For 17 point defects in crystals that contain yttrium, the distance to the site's neighbours, maximum gap near the Fermi level and change in volume per atom were calculated with PBEsol, using the unnamed plane-wave code. The results are given in the following table.

```
crystal,crystal structure,defect,mean distance to neighbours (Å),max. gap near the Fermi level (eV),change in volume (%)
LaYAl2O6,R32,"Si-doped, cell of 40 atoms",1.7984,4.4,-0.8
YScSi2O7,C2,"Ga-doped, cell of 33 atoms",1.8240,4.7,2.0
YCuO2,R-3m,"Ag-doped, cell of 28 atoms",2.0183,2.6,0.8
YScSiO5,C2,"Cl-doped, cell of 32 atoms",2.1351,4.2,2.1
Y2Ti2O7,Fd-3m,"F-doped, cell of 44 atoms",2.1372,2.6,0.4
YAlO3,R32,"Mg-doped, cell of 40 atoms",2.1402,4.1,1.2
YVO4,I4_1/a,"S-doped, cell of 24 atoms",2.1424,1.6,4.5
YAl4N5,C2/m,"Zr-doped, cell of 60 atoms",2.1924,1.6,1.1
YGaO3,P6_3cm,"S-doped, cell of 30 atoms",2.2004,2.5,4.3
YNbO4,P2/c,"Zr-doped, cell of 24 atoms",2.2219,3.3,-2.5
LaYO3,P-3m1,16.7% F,2.3051,3.2,1.0
Y3Al2GaIn2N8,Cm,"Ca-doped, cell of 32 atoms",2.3683,1.4,-0.3
YCd2BiBr2O4,Pm,12.5% S,2.5081,2.4,-1.2
YN,rock salt,6.25% Sr,2.5453,0.2,1.4
BaY2O4,spinel,"Rb-doped, cell of 56 atoms",2.5839,3.4,0.3
SrYCuSe3,Cmcm,"Pb-doped, cell of 36 atoms",2.8444,0.9,3.1
YS2,C2/m,"La-doped, cell of 24 atoms",2.8776,1.7,1.9
```

The largest change in volume per atom in the table was found for S-doped YVO4 (4.5 %), the smallest for Zr-doped YNbO4 (-2.5 %). No clear relation between the change in volume per atom and the maximum gap near the Fermi level was evident in this table.